Mean nearest-neighbour distance, elastic constant C11, minimum optical phonon frequency and transverse speed of sound for a set of crystals of space group P3m1 that contain tin

Here we compare 15 crystals of space group P3m1 that contain tin. For each one the table gives the mean nearest-neighbour distance, elastic constant C11, minimum optical phonon frequency and transverse speed of sound. The values come from PET-MAD-S 1.6 calculations in UPET.

```
crystal       mean nearest-neighbour distance (Å)  C11 (GPa)  min. optical phonon at Γ (cm⁻¹)  transverse speed of sound (km/s)
Si11Sn                                       2.38        150                               51                             4.227
Si4Ge5Sn3                                    2.48        111                               34                             2.767
ZnSnAs2                                      2.52        106                               48                             2.358
Si2Ge3Sn                                     2.43        119                               50                             2.837
SnPbC2                                       2.22        202                               56                             2.929
MgSnPbSe3                                    2.91         82                               48                             2.068
Si5Sn                                        2.39        139                               69                             3.720
HgSnPN                                       2.23        115                               45                             1.888
K2Sn2SbP                                     2.99         53                               41                             2.101
In3Au7Sn2Bi3                                 2.85         75                               13                             0.536
CdSnPbSe3                                    2.95         78                               46                             1.726
SiSn2Pb                                      2.69         68                               31                             1.726
Si2Ge2SnC                                    2.19        167                               71                             3.396
Sn5PbC6                                      2.19        239                               49                             3.312
Ge2SnTe2Se                                   2.83         74                               46                             1.867
```

The table shows a trend. The transverse speed of sound is usually higher in crystals whose minimum optical phonon frequency is higher. An exception is CdSnPbSe3 against Si4Ge5Sn3: CdSnPbSe3 has the higher minimum optical phonon frequency of the two (46 cm⁻¹ against 34 cm⁻¹), yet its transverse speed of sound of 1.726 km/s is lower than that of Si4Ge5Sn3 (2.767 km/s).

Not every crystal here is known to be makeable. These calculations do not settle that, and some crystals exist only on paper.